Listed here are volume per atom, density and minimum direct gap for 10 crystals of two elements. The values were obtained from calculations with GFN1-xTB in tblite 0.8.0. The mean atomic mass was obtained from the formula, not from the calculations.

```json
[
  {"crystal": "BN", "structure": "R3m", "mean atomic mass (u)": 12.41, "volume per atom (Å³)": 9.245, "density (g/cm³)": 2.2, "minimum direct gap (eV)": 4.038},
  {"crystal": "GeC7", "structure": "P-43m", "mean atomic mass (u)": 19.59, "volume per atom (Å³)": 7.133, "density (g/cm³)": 4.6, "minimum direct gap (eV)": 4.478},
  {"crystal": "Si3N4", "structure": "I-43d", "mean atomic mass (u)": 20.04, "volume per atom (Å³)": 10.426, "density (g/cm³)": 3.2, "minimum direct gap (eV)": 4.871},
  {"crystal": "GeC5", "structure": "P3m1", "mean atomic mass (u)": 22.11, "volume per atom (Å³)": 7.580, "density (g/cm³)": 4.8, "minimum direct gap (eV)": 1.693},
  {"crystal": "Si9Sn", "structure": "I-4m2", "mean atomic mass (u)": 37.15, "volume per atom (Å³)": 22.823, "density (g/cm³)": 2.7, "minimum direct gap (eV)": 0.394},
  {"crystal": "SiGe", "structure": "P2_1/m", "mean atomic mass (u)": 50.36, "volume per atom (Å³)": 23.116, "density (g/cm³)": 3.6, "minimum direct gap (eV)": 0.414},
  {"crystal": "ZrS2", "structure": "Fd-3m", "mean atomic mass (u)": 51.78, "volume per atom (Å³)": 24.649, "density (g/cm³)": 3.5, "minimum direct gap (eV)": 0.804},
  {"crystal": "Si3Ge13", "structure": "Cm", "mean atomic mass (u)": 64.28, "volume per atom (Å³)": 23.892, "density (g/cm³)": 4.5, "minimum direct gap (eV)": 0.322},
  {"crystal": "CuBr", "structure": "wurtzite", "mean atomic mass (u)": 71.72, "volume per atom (Å³)": 24.532, "density (g/cm³)": 4.9, "minimum direct gap (eV)": 2.211},
  {"crystal": "ZrSe2", "structure": "P4_2/nmc", "mean atomic mass (u)": 83.06, "volume per atom (Å³)": 23.826, "density (g/cm³)": 5.8, "minimum direct gap (eV)": 0.541}
]
```

The largest volume per atom in the table is found for ZrS2 (24.649 Å³), the smallest for GeC7 (7.133 Å³). Where the volume per atom is larger, the mean atomic mass is usually higher too. One exception is given by ZrS2 and ZrSe2, with values of volume per atom of 24.649 Å³ and 23.826 Å³ and values of mean atomic mass of 51.78 u and 83.06 u. Here the crystal with the larger volume per atom, ZrS2, has the lower mean atomic mass.